# Table of outward shift of the neighbours, gap between filled and empty levels and maximum shift of a host atom for point defects in crystals that contain zirconium

Below are outward shift of the neighbours, gap between filled and empty levels and maximum shift of a host atom for 11 point defects in crystals that contain zirconium. They come from calculations with PBEsol, carried out in the unnamed code.

```
crystal      crystal structure                                             defect  mean outward shift of neighbours (Å)  gap between filled and empty levels (eV)  max. shift of a host atom (Å)
Zr2HfTiO8                I-42m                Hf-on-Zr antisite, cell of 24 atoms                                -0.007                                      3.46                            0.0
Ba2ZrTiO6                 Pmm2                Zr-on-Ti antisite, cell of 40 atoms                                 0.097                                      2.47                            0.1
ZrHf2Sn3N8                  P1  Zr-on-Sn antisite (site 2 of 3), cell of 28 atoms                                 0.005                                      1.51                            0.0
ZrPI                         –                Zr vacancy, sheet, cell of 35 atoms                                -0.725                                      0.35                            1.9
Zr3GeO8                   Cmmm         Zr vacancy (site 1 of 2), cell of 23 atoms                                 0.204                                      0.31                            0.6
Ba2ZrSnO6               P4/mmm         O vacancy (next to 2 Zr), cell of 29 atoms                                -0.001                                      0.08                            0.1
ZrO2                  P4_2/mnm                       Zr vacancy, cell of 23 atoms                                 0.444                                      0.07                            1.0
ZrHfO4                 P-42_1m                       Zr vacancy, cell of 23 atoms                                 0.373                                      0.03                            0.9
Sr2ZrCu2Se5               C2/m                       Cu vacancy, cell of 29 atoms                                -0.075                                      0.00                            0.1
ZrAg3Bi3S8                R-3m   Ag-on-S antisite (5-fold site), cell of 30 atoms                                -0.006                                      0.00                            0.6
BaZrS3                    Pnma                       Ba vacancy, cell of 39 atoms                                 0.044                                      0.00                            0.1
```

Of all entries, the Zr vacancy in ZrO2 shows the largest outward shift of the neighbours (0.444 Å) and the Zr vacancy in ZrPI the smallest (-0.725 Å). In this table I see no clear relation between maximum shift of a host atom and outward shift of the neighbours. Among the 6 crystals that contain oxygen, the mean outward shift of the neighbours is 0.185 Å, compared with -0.151 Å for the remaining ones.